Table of formation energy and density for crystals of space group Cmmm

Below are 10 crystals of space group Cmmm, each with its formation energy and density as calculated with LDA in Quantum ESPRESSO. LDA usually gives volumes slightly smaller than measured, and so densities slightly too high.

\begin{tabular}{lrr}
\hline
crystal & formation energy (eV/atom) & density (g/cm³) \\
\hline
SiGeO4 & -2.581 & 5.4 \\
ScZrNi4Si4 & -0.888 & 6.1 \\
Sc3InN4 & -1.741 & 5.7 \\
ZrSi & -0.644 & 5.8 \\
HfSi & -0.539 & 10.3 \\
TiMo & -0.119 & 8.0 \\
VRuO4 & -2.071 & 6.2 \\
NbRuO4 & -2.181 & 6.6 \\
NbMo & -0.085 & 9.8 \\
TaNb & 0.001 & 13.2 \\
\hline
\end{tabular}

The density ranges from 5.4 g/cm³ for SiGeO4 up to 13.2 g/cm³ for TaNb. Crystals with a higher formation energy mostly have a higher density too. ZrSi and NbRuO4 go against this. ZrSi has the higher formation energy, −0.644 eV/atom to −2.181 eV/atom, while its density of 5.8 g/cm³ is lower than the 6.6 g/cm³ of NbRuO4. Of the crystals here, 3 contain niobium. The density averages 9.9 g/cm³ among them and 6.8 g/cm³ among the rest.